**Calculated values: density and volume per atom of crystals of two elements**

In the following table, 14 crystals of two elements are compared by their density and volume per atom, as calculated with RPBE in Quantum ESPRESSO. The mean atomic mass is not a calculated result but follows directly from the chemical formula.

| crystal | structure | density (g/cm³) | volume per atom (Å³) | mean atomic mass (u) |
|---|---|---|---|---|
| VC | rock salt | 5.749 | 9.09 | 31.48 |
| TiN | rock salt | 5.277 | 9.73 | 30.94 |
| ZnO | rock salt | 6.401 | 10.56 | 40.69 |
| TaC | rock salt | 14.154 | 11.32 | 96.48 |
| MnCo | CsCl type | 7.929 | 11.92 | 56.94 |
| ZrN | NiAs type | 7.116 | 12.28 | 52.62 |
| ScNi2 | cubic Laves | 6.307 | 14.25 | 54.11 |
| WP2 | P6_3/mmc | 7.997 | 17.01 | 81.93 |
| YPt2 | cubic Laves | 13.729 | 19.31 | 159.69 |
| SiGe | P-3m1 | 3.706 | 22.56 | 50.36 |
| LuS | zinc blende | 6.362 | 27.02 | 103.52 |
| GeSn3 | P3m1 | 5.188 | 34.31 | 107.19 |
| InSb | zinc blende | 5.208 | 37.72 | 118.29 |
| InBi | zinc blende | 6.442 | 41.73 | 161.90 |

The largest volume per atom belongs to InBi (41.73 Å³), the smallest to VC (9.09 Å³). Across the table, the mean atomic mass is usually higher where the volume per atom is larger. Against this tendency, the mean atomic mass of SiGe is lower than that of TaC, 50.36 u as opposed to 96.48 u, even though SiGe has the larger volume per atom of the two (22.56 Å³ as opposed to 11.32 Å³). In most cases, RPBE slightly overestimates volumes and therefore slightly underestimates densities.